For 6 crystals of space group P6_3/mmc, the Poisson's ratio, minimum optical phonon frequency, bulk modulus and elastic constant C13 given below were obtained from r2SCAN calculations performed with VASP.

| crystal | Poisson's ratio | min. optical phonon at Γ (cm⁻¹) | bulk modulus (GPa) | C13 (GPa) |
|---|---|---|---|---|
| MoN2 | 0.24 | 160.0 | 350 | 197 |
| Pd | 0.43 | 49.4 | 185 | 143 |
| MoB2 | 0.19 | 203.6 | 294 | 89 |
| Ag | 0.37 | 50.0 | 104 | 76 |
| CsHgSb | 0.27 | 26.6 | 23 | 8 |
| KHgSb | 0.23 | 17.6 | 24 | 8 |

Crystals with a higher minimum optical phonon frequency tend to have a higher bulk modulus as well. One departure from the trend involves MoB2 and MoN2: MoB2 has the higher minimum optical phonon frequency of the two (203.6 cm⁻¹ versus 160.0 cm⁻¹) but the lower bulk modulus (294 GPa versus 350 GPa). The highest minimum optical phonon frequency in the table is that of MoB2, at 203.6 cm⁻¹, whereas KHgSb, at 17.6 cm⁻¹, has the lowest.